I calculated the surface energy, mean nearest-neighbour distance and work function of 9 films with (0001) faces with r2SCAN, using VASP, and put the results in the table below.

```json
[
  {"crystal": "La(0001)", "crystal structure": "hcp", "film": "14.9 Å", "surface energy (J/m²)": 0.80, "mean nearest-neighbour distance (Å)": 3.685, "work function (eV)": 3.19},
  {"crystal": "Zr(0001)", "crystal structure": "P6/mmm", "film": "8.3 Å", "surface energy (J/m²)": 2.18, "mean nearest-neighbour distance (Å)": 2.983, "work function (eV)": 3.33},
  {"crystal": "Al(0001)", "crystal structure": "P6_3/mmc", "film": "4.7 Å", "surface energy (J/m²)": 0.84, "mean nearest-neighbour distance (Å)": 2.808, "work function (eV)": 4.19},
  {"crystal": "WSn2(0001)", "crystal structure": "P6_222", "film": "5.0 Å", "surface energy (J/m²)": 1.00, "mean nearest-neighbour distance (Å)": 2.756, "work function (eV)": 4.45},
  {"crystal": "Mg2PtSn(0001)", "crystal structure": "P6_3/mmc", "film": "16.9 Å", "surface energy (J/m²)": 0.94, "mean nearest-neighbour distance (Å)": 2.711, "work function (eV)": 2.64},
  {"crystal": "GaAs(0001)", "crystal structure": "R-3m", "film": "13.3 Å", "surface energy (J/m²)": 1.32, "mean nearest-neighbour distance (Å)": 2.448, "work function (eV)": 4.13},
  {"crystal": "V3S4(0001)", "crystal structure": "P6_3/m", "film": "4.8 Å", "surface energy (J/m²)": 0.95, "mean nearest-neighbour distance (Å)": 2.260, "work function (eV)": 4.68},
  {"crystal": "Zr3N2(0001)", "crystal structure": "R-3c", "film": "7.8 Å", "surface energy (J/m²)": 2.57, "mean nearest-neighbour distance (Å)": 2.151, "work function (eV)": 4.45},
  {"crystal": "B(0001)", "crystal structure": "R-3m", "film": "8.3 Å", "surface energy (J/m²)": 3.76, "mean nearest-neighbour distance (Å)": 1.714, "work function (eV)": 4.92}
]
```

I get the highest surface energy for B(0001), 3.76 J/m², and the lowest surface energy for La(0001), 0.80 J/m². Crystals with a larger mean nearest-neighbour distance mostly have a lower surface energy, though not in every case. One case that doesn't fit is Zr(0001) compared with Mg2PtSn(0001). The mean nearest-neighbour distance of Zr(0001) is 2.983 Å and that of Mg2PtSn(0001) is 2.711 Å, but the surface energy of Zr(0001) (2.18 J/m²) is higher than the 0.94 J/m² of Mg2PtSn(0001).